## Calculated distance to the site's neighbours and density of states near the Fermi level across point defects in crystals that contain silicon

For 6 point defects in crystals that contain silicon, we calculate the distance to the site's neighbours and density of states near the Fermi level with HSE06, running the calculations in the unnamed plane-wave code, and collect the results in the table below.

| crystal | crystal structure | defect | mean distance to neighbours (Å) | DOS within 0.4 eV of the Fermi level (states/eV per atom) |
|---|---|---|---|---|
| Ni3Si | Cu3Au type | Bi-doped, cell of 32 atoms | 2.5840 | 0.31 |
| NiSi2 | fluorite | Pb-doped, cell of 48 atoms | 2.7018 | 0.27 |
| Ta5Si3 | I4/mcm | Al-doped, cell of 32 atoms | 2.7907 | 0.27 |
| ThOsSi3 | I4mm | 16.7% Ge | 2.6317 | 0.27 |
| WSi2 | I4/mmm | Bi-doped, cell of 48 atoms | 2.7330 | 0.09 |
| Ir3Si | I4/mcm | 25% Ge | 2.5359 | 0.38 |

Where the distance to the site's neighbours is larger, the density of states near the Fermi level tends to be lower. The trend does not hold for Al-doped Ta5Si3 and Bi-doped WSi2. The distance to the site's neighbours of Al-doped Ta5Si3 (2.7907 Å) exceeds that of Bi-doped WSi2 (2.7330 Å), while the density of states near the Fermi level of Al-doped Ta5Si3 (0.27 states/eV per atom) is higher than the 0.09 states/eV per atom of Bi-doped WSi2. The highest density of states near the Fermi level belongs to Ir3Si with 25% Ge (0.38 states/eV per atom) and the lowest to Bi-doped WSi2 (0.09 states/eV per atom).